### Nitrogen-doped crystals that contain carbon: calculated distance to the site's neighbours, change in volume per atom and substitution energy

This memo reports the distance to the site's neighbours, change in volume per atom and substitution energy of 18 nitrogen-doped crystals that contain carbon. All values were calculated with MACE-MPA-0 using MACE 0.3.16.

| crystal | crystal structure | defect | mean distance to neighbours (Å) | change in volume (%) | substitution energy (eV) |
|---|---|---|---|---|---|
| ZrNb3C4 | R-3m | N-doped, cell of 32 atoms | 2.30 | −0.2 | −1.1 |
| HfTa2C3 | Immm | N-doped, cell of 30 atoms | 2.29 | −0.3 | −1.1 |
| Nb4PC2S | P-6m2 | N-doped, +2.4% biaxial strain in the (0001) plane, cell of 32 atoms | 2.25 | −0.4 | −0.7 |
| Ta2C | CdI2 type | N-doped, cell of 27 atoms | 2.19 | −0.3 | −0.5 |
| TiNbInC | P-6m2 | N-doped, cell of 32 atoms | 2.16 | −0.6 | −1.1 |
| Si4Ge3C | Cm | N-doped, cell of 32 atoms | 2.16 | 1.6 | −1.4 |
| Ti3AlC2 | P6_3/mmc | N-doped, cell of 48 atoms | 2.13 | −0.4 | −1.7 |
| Ti3SiC2 | P6_3/mmc | N-doped, cell of 48 atoms | 2.13 | −0.1 | −1.8 |
| Si4SnC | P3m1 | N-doped, −1.6% biaxial strain in the (0001) plane, cell of 24 atoms | 2.13 | 0.9 | −1.2 |
| TaVC | P3m1 | N-doped, cell of 27 atoms | 2.11 | −0.4 | −0.7 |
| Ti2AlC | P6_3/mmc | N-doped, cell of 32 atoms | 2.09 | −0.6 | −1.8 |
| Si8Ge3C5 | P-4 | N-doped, cell of 32 atoms | 2.04 | 0.1 | −0.8 |
| SiC | P6_3mc | N-doped, cell of 32 atoms | 1.95 | −0.7 | −0.9 |
| WSiC2 | P3m1 | N-doped, cell of 36 atoms | 1.92 | −1.2 | −1.6 |
| SiC4 | R3m | N-doped, cell of 40 atoms | 1.84 | 0.2 | −2.0 |
| SrHfB2C2 | P-3m1 | N-doped, cell of 24 atoms | 1.83 | 1.3 | 0.7 |
| LiB2C4 | Cmmm | N-doped, cell of 28 atoms | 1.48 | −1.6 | −1.2 |
| SnC | P3m1 | N-doped, cell of 24 atoms | 1.46 | 0.4 | −0.9 |

At 2.30 Å, the distance to the site's neighbours of N-doped ZrNb3C4 is the largest in this set. That of N-doped SnC, at 1.46 Å, is the smallest. The values of substitution energy do not follow those of distance to the site's neighbours in any recognizable pattern here. The defects are neutral, and their energies refer to atoms exchanged with the pure elements.